The table below gives the elastic constant C33, longitudinal speed of sound and mean nearest-neighbour distance of 10 crystals that contain aluminium, calculated with PBEsol in Quantum ESPRESSO. The mean atomic mass listed here requires no calculation beyond averaging the atomic masses in the formula.

```
crystal,structure,C33 (GPa),longitudinal speed of sound (km/s),mean atomic mass (u),mean nearest-neighbour distance (Å)
Sc4AlN5,I4/mmm,413.54,10.027,27.68,2.13
ScAl2GaN4,R3m,546.01,9.511,28.08,2.08
Al4PN3,P3m1,281.42,9.145,22.62,1.95
GaAlN2,P-4m2,274.36,8.506,31.18,1.91
Al2GaInO6,R3,338.58,7.830,33.45,1.91
Al2InN3,I-4m2,233.88,7.771,35.13,1.95
AlB2SbP2,P3m1,255.88,7.260,38.72,2.12
Al4As3P,P-4m2,112.13,6.198,45.46,2.43
Al4Sb3As,R3m,111.45,4.874,68.52,2.58
AlAgTe2,I-42d,62.37,3.693,97.51,2.66
```

As a rule, though not without exceptions, the crystals with a higher longitudinal speed of sound are also those with a higher elastic constant C33. One departure from the trend involves Sc4AlN5 and ScAl2GaN4. The longitudinal speed of sound is 10.027 km/s for Sc4AlN5 and 9.511 km/s for ScAl2GaN4, whereas the elastic constant C33 is 413.54 GPa and 546.01 GPa respectively, so the elastic constant C33 of Sc4AlN5 is lower despite its higher longitudinal speed of sound.